### A survey of maximum atomic spin moment and density of states near the Fermi level in point defects in crystals that contain iron

All entries in the table below, the maximum atomic spin moment and density of states near the Fermi level of 6 point defects in crystals that contain iron, are results of calculations with PBE performed in CP2K 2026.2.

```
crystal,crystal structure,defect,max. spin moment of an atom (μB),DOS within 0.4 eV of the Fermi level (states/eV per atom)
ZrNbFe4,F-43m,"Nb-on-Fe antisite, cell of 24 atoms",1.89,1.077
LuFe2,cubic Laves,25% Sc,1.97,0.881
HfFe2,cubic Laves,25% Mn,2.29,0.776
LaFeSi,P4/nmm,"Mn-doped, cell of 24 atoms",2.72,0.857
FeCo2Ni,P4/mmm,25% Zn,2.79,0.866
ZrFe2PbO6,R3,"Pb-on-Fe antisite (site 2 of 2), cell of 30 atoms",4.11,0.269
```

The density of states near the Fermi level spans a range from 0.269 states/eV per atom for the Pb-on-Fe antisite in ZrFe2PbO6 to 1.077 states/eV per atom for the Nb-on-Fe antisite in ZrNbFe4. Crystals with a higher density of states near the Fermi level mostly show a smaller maximum atomic spin moment, even if a few do not follow this pattern. One exception is FeCo2Ni with 25% Zn: its density of states near the Fermi level of 0.866 states/eV per atom is higher than that of HfFe2 with 25% Mn (0.776 states/eV per atom), but its maximum atomic spin moment, 2.79 μB, is larger than the 2.29 μB of HfFe2 with 25% Mn.